The table below lists the formation energy and band gap of 16 crystals of space group P-3m1 that contain oxygen, which I calculated with PBE in Quantum ESPRESSO. The mean atomic mass column comes straight from the formula, not from the calculations.

```
crystal     mean atomic mass (u)  formation energy (eV/atom)  band gap (eV)
Y3ScO6                        41                       -3.37          3.377
Ba2SrHf3O9                    69                       -3.35          3.668
BaSr2Zr3O9                    49                       -3.24          3.254
HfSiO4                        45                       -2.90          3.936
ZrSiO4                        31                       -2.85          3.972
TiSiO4                        23                       -2.85          3.276
Ba3HfSn2O9                    65                       -2.58          2.258
HfAl2PbO6                     54                       -2.49          1.269
Ba2MnSnO6                     54                       -2.13          1.624
Ca9Ge2SnO3                    45                       -1.58          0.000
Na2CrCoO4                     28                       -1.57          0.645
ScBi3O6                       77                       -1.57          1.044
Na2FeCoO4                     28                       -1.31          0.000
MgAg2SiO4                     42                       -1.26          0.000
AlAu2PbO4                     87                       -1.01          0.000
Pb4Bi2O9                      93                       -0.88          0.000
```

As a rule in this table, a higher formation energy goes together with a smaller band gap. ZrSiO4 and Y3ScO6 go against this. ZrSiO4 has the higher formation energy of the two, -2.85 eV/atom compared with -3.37 eV/atom, but its band gap, 3.972 eV, is larger than the 3.377 eV of Y3ScO6. I get the highest formation energy for Pb4Bi2O9, at -0.88 eV/atom, and the lowest formation energy for Y3ScO6, at -3.37 eV/atom.